### Distance to the site's neighbours, change in volume per atom and substitution energy of arsenic-doped crystals from calculation

The table lists 13 arsenic-doped crystals with their distance to the site's neighbours, change in volume per atom and substitution energy, calculated with r2SCAN in the unnamed code.

```
crystal     crystal structure                      defect  mean distance to neighbours (Å)  change in volume (%)  substitution energy (eV)
Ir                        fcc  As-doped, cell of 36 atoms                             2.74                   0.3                     1.455
Pd                        fcc  As-doped, cell of 27 atoms                             2.75                   0.1                    −1.191
SiSn                     Ama2  As-doped, cell of 32 atoms                             2.51                   0.3                    −0.598
Al5Mo                    R-3c  As-doped, cell of 48 atoms                             2.80                   0.3                     1.248
Nb3Si                   Pm-3n  As-doped, cell of 32 atoms                             2.87                   0.2                    −0.132
Sc2O3                    R-3c  As-doped, cell of 40 atoms                             2.48                   3.9                     9.074
CdCu2SnSe4              I-42m  As-doped, cell of 32 atoms                             2.47                  −0.2                     1.055
Cd3SeS2                  P3m1  As-doped, cell of 24 atoms                             2.61                   1.0                     2.429
W4Si5Ge3                 Amm2  As-doped, cell of 24 atoms                             2.69                   0.2                     0.441
GeSnSeS3                 C2/m  As-doped, cell of 24 atoms                             2.63                   1.1                     1.733
Y5Si3                P6_3/mcm  As-doped, cell of 32 atoms                             3.23                  −0.3                    −1.426
Ag5HgSn2                   Pm  As-doped, cell of 32 atoms                             3.02                  −0.6                     0.331
ZnCu2GeSe4              I-42m  As-doped, cell of 32 atoms                             2.37                  −0.2                     0.902
```

Comparing any two crystals, the one with the higher substitution energy usually has the larger change in volume per atom too. For As-doped CdCu2SnSe4 and As-doped SiSn, the substitution energy is 1.055 eV and −0.598 eV, and the change in volume per atom is −0.2 % and 0.3 %. Here the crystal with the higher substitution energy has the smaller change in volume per atom, against the tendency. Among these crystals, As-doped Ag5HgSn2 has the smallest change in volume per atom, −0.6 %, while that of As-doped Sc2O3 is largest, 3.9 %. Each defect energy is for a neutral defect, with the pure elements as the source and sink of atoms.